We calculated the density and lattice parameter a of 8 crystals of space group I4_1/amd that contain nitrogen at the PET-OMat-S level with UPET. The values are listed in the table below.

| crystal | density (g/cm³) | a (Å) |
|---|---|---|
| Mo2N | 9.5 | 4.228 |
| Mg2NF | 3.0 | 4.217 |
| GaAlN2 | 5.7 | 4.167 |
| V2N | 5.9 | 4.004 |
| YScN2 | 5.1 | 4.739 |
| TiNbN2 | 6.8 | 4.364 |
| ScInN2 | 6.3 | 4.634 |
| HfZnN2 | 9.7 | 4.359 |

The lattice parameter a ranges from 4.004 Å for V2N to 4.739 Å for YScN2. The lattice parameter a and the density do not appear to be correlated in any obvious way for these crystals. TiNbN2 and HfZnN2 have almost the same lattice parameter a (4.364 Å and 4.359 Å) but clearly different values of density (6.8 g/cm³ and 9.7 g/cm³).